Calculated elastic constant C11, Grüneisen parameter, transverse speed of sound and shear modulus for crystals that contain sulfur

Below are 14 crystals that contain sulfur. For each one, the table shows the elastic constant C11, Grüneisen parameter, transverse speed of sound and shear modulus that come out of our PET-OMAD-S calculations in UPET.

| crystal | C11 (GPa) | Grüneisen parameter at 300 K | transverse speed of sound (km/s) | shear modulus (GPa) |
|---|---|---|---|---|
| CaS (rock salt) | 134.71 | 1.290 | 3.9 | 40.1 |
| OsS2 (Pa-3) | 429.22 | 1.554 | 3.6 | 126.0 |
| ZrSO (P2_13) | 199.08 | 0.951 | 3.2 | 51.8 |
| NaYS2 (R-3m) | 104.08 | 1.967 | 3.1 | 32.1 |
| Ni3S2 (R32) | 241.01 | 1.506 | 3.1 | 59.7 |
| ZnS (zinc blende) | 102.33 | 0.729 | 2.8 | 33.3 |
| Li2ZnSnS4 (I-42m) | 63.00 | 0.808 | 2.4 | 18.5 |
| Ga2CdS4 (I-4) | 59.41 | 0.527 | 2.4 | 22.5 |
| BaCuSF (P4/nmm) | 112.32 | 1.718 | 2.3 | 30.9 |
| Zn2TeS (P3m1) | 98.02 | 0.707 | 2.3 | 26.1 |
| BeCd2Te2S (I-4m2) | 83.79 | 0.745 | 2.0 | 20.6 |
| ZnCd2HgS4 (P-4m2) | 95.60 | 0.516 | 1.9 | 19.6 |
| Mg2TeS (P3m1) | 61.51 | 0.302 | 1.9 | 11.2 |
| CdS (zinc blende) | 72.12 | 0.406 | 1.8 | 16.5 |

The table shows a clear tendency. Crystals whose Grüneisen parameter is larger mostly have an elastic constant C11 that is higher too. NaYS2 breaks this: its Grüneisen parameter is 1.967 against 0.951 for ZrSO, so it has the larger Grüneisen parameter, yet its elastic constant C11 of 104.08 GPa is lower than the 199.08 GPa of ZrSO. Among these crystals, 4 contain cadmium. Their Grüneisen parameter averages 0.548, compared with 1.153 for the others.